### Calculated density of states near the Fermi level, mean nearest-neighbour distance and maximum zone-centre phonon frequency without LO shift for crystals of space group P-3m1

Below are the density of states near the Fermi level, mean nearest-neighbour distance and maximum zone-centre phonon frequency without LO shift of 9 crystals of space group P-3m1. The calculations used PBEsol as implemented in GPAW 26.7.0.

<table>
<tr><th>crystal</th><th>DOS within 0.2 eV of the Fermi level (states/eV per atom)</th><th>mean nearest-neighbour distance (Å)</th><th>max. phonon at Γ, no LO shift (cm⁻¹)</th></tr>
<tr><td>Sn3Se2S</td><td>0.430</td><td>2.9203</td><td>199.70</td></tr>
<tr><td>Ta2Nb</td><td>1.298</td><td>2.8215</td><td>171.26</td></tr>
<tr><td>MnZnTe2</td><td>0.576</td><td>2.8188</td><td>161.05</td></tr>
<tr><td>AlInAs2</td><td>0.372</td><td>2.6887</td><td>250.90</td></tr>
<tr><td>CrPtTe4</td><td>0.303</td><td>2.6808</td><td>223.73</td></tr>
<tr><td>CuAuSn2</td><td>0.321</td><td>2.6599</td><td>212.88</td></tr>
<tr><td>PdPtSe2</td><td>0.510</td><td>2.6180</td><td>179.35</td></tr>
<tr><td>Pt2Si3</td><td>0.432</td><td>2.4755</td><td>318.10</td></tr>
<tr><td>Fe2Si</td><td>0.587</td><td>2.3691</td><td>373.46</td></tr>
</table>

The maximum zone-centre phonon frequency without LO shift is highest for Fe2Si, at 373.46 cm⁻¹, and lowest for MnZnTe2, at 161.05 cm⁻¹. There is a tendency for the mean nearest-neighbour distance to be smaller when the maximum zone-centre phonon frequency without LO shift is higher. AlInAs2 and PdPtSe2 go against this tendency. AlInAs2 has the higher maximum zone-centre phonon frequency without LO shift (250.90 cm⁻¹ against 179.35 cm⁻¹), yet its mean nearest-neighbour distance is larger: 2.6887 Å against 2.6180 Å.